**Calculated density of states near the Fermi level, surface energy and work function of films with (10-10) faces**

The density of states near the Fermi level, surface energy and work function shown below were not measured but calculated, with LDA in GPAW 26.7.0, for 10 films with (10-10) faces.

| crystal | crystal structure | film | DOS within 0.2 eV of the Fermi level (states/eV per atom) | surface energy (J/m²) | work function (eV) |
|---|---|---|---|---|---|
| Ag2F(10-10) | CdI2 type | 10.0 Å | 0.111 | 0.917 | 5.2 |
| TaGeC2(10-10) | P6_3mc | 8.4 Å | 0.322 | 1.846 | 4.6 |
| LiCu2Sn(10-10) | P6_3/mmc | 3.6 Å | 0.407 | 1.601 | 4.6 |
| CuPtSn2(10-10) | P-3m1 | 7.1 Å | 0.444 | 1.123 | 4.5 |
| ZrN(10-10) | NiAs type | 5.5 Å | 0.470 | 2.484 | 3.7 |
| ScRuGe(10-10) | P-62m | 11.9 Å | 0.590 | 2.326 | 4.2 |
| TaVC2(10-10) | R-3m | 3.5 Å | 0.591 | 3.251 | 4.3 |
| ZrTiN2(10-10) | R-3m | 5.3 Å | 0.599 | 3.168 | 4.0 |
| WMo2(10-10) | CdI2 type | 15.3 Å | 0.635 | 3.442 | 4.4 |
| MoP(10-10) | NiAs type | 8.3 Å | 0.670 | 1.896 | 5.0 |

If we sort the table by surface energy, WMo2(10-10) comes out on top with 3.442 J/m², and Ag2F(10-10) sits at the bottom with 0.917 J/m². The density of states near the Fermi level and the surface energy generally go up together here: where the density of states near the Fermi level is higher, the surface energy is usually higher too. The comparison of MoP(10-10) with TaVC2(10-10) goes against the trend. Although MoP(10-10) has the higher density of states near the Fermi level of the two, 0.670 states/eV per atom rather than 0.591 states/eV per atom, its surface energy is lower: 1.896 J/m² against 3.251 J/m².